Calculated Fermi velocity and density of states near the Fermi level for crystals that contain aluminium

Calculated here with PBEsol+SOC in Elk: Fermi velocity and density of states near the Fermi level of 9 crystals that contain aluminium, one row per crystal. Relaxation of the structures was done separately, with PBEsol, ahead of these runs.

```
crystal   structure  mean Fermi velocity (×10⁵ m/s)  DOS within 0.2 eV of the Fermi level (states/eV per atom)
ZrAlCu2     Heusler                           7.171                                                       0.31
ScAlCdAu      F-43m                           6.959                                                       0.34
ScAl      CsCl type                           4.531                                                       0.40
AlGaNi2     Heusler                           7.169                                                       0.42
ScAlCdPt      F-43m                           4.766                                                       0.46
AlNi2Ag     Heusler                           5.117                                                       0.58
TiAlNi2     Heusler                           2.888                                                       0.85
ZrAlGa2     Heusler                           4.579                                                       0.90
ZrAlCd2     Heusler                           3.834                                                       0.92
```

At the top of the range sits ZrAlCd2, with a density of states near the Fermi level of 0.92 states/eV per atom. ZrAlCu2 is at the bottom with 0.31 states/eV per atom. Set side by side, density of states near the Fermi level and Fermi velocity mostly run against each other, a higher density of states near the Fermi level going with a lower Fermi velocity. Not every pair follows the tendency. The density of states near the Fermi level of AlNi2Ag is higher than that of ScAl (0.58 states/eV per atom versus 0.40 states/eV per atom), while its Fermi velocity of 5.117 ×10⁵ m/s is higher than the 4.531 ×10⁵ m/s of ScAl. Mean density of states near the Fermi level: 0.40 states/eV per atom for the 3 crystals that contain scandium, 0.66 states/eV per atom for all others.